### Calculated elastic constant C12 and c-axis phonon-limited resistivity at 300 K for crystals that contain nickel

This entry holds the elastic constant C12 and c-axis phonon-limited resistivity at 300 K of 14 crystals that contain nickel, as calculated with PBEsol in the unnamed plane-wave code.

```
crystal    structure  C12 (GPa)  c-axis phonon-limited resistivity at 300 K (μΩ cm)
InNi3         I4/mmm      136.1                                                 7.0
NbNiGe        P6_3mc      137.2                                                24.3
InNiAu2       P4/mmm      135.7                                                20.4
NiCuRu          P3m1      173.0                                                15.6
Al3NiAgIr       P4mm      103.0                                                10.2
Al3NiPtRu       P4mm      181.2                                                15.7
InNi2Au       P4/mmm      119.1                                                 8.3
In2Ni3Cu       P-6m2       97.7                                                 7.4
NiCu2Ag       P4/mmm      135.6                                                 3.0
ZrNiSi4         R-3m      106.1                                                16.4
NiIr3         P4/mmm      177.3                                                 8.7
Al3NiCuPt       P4mm      150.1                                                17.4
Nb2Al3Ni    P6_3/mmc       70.6                                                 9.5
ZrNiGe2       P4/nmm       84.8                                                40.9
```

Across these crystals, the elastic constant C12 does not follow the c-axis phonon-limited resistivity at 300 K in any obvious way. The highest elastic constant C12 in the table belongs to Al3NiPtRu (181.2 GPa), the lowest to Nb2Al3Ni (70.6 GPa).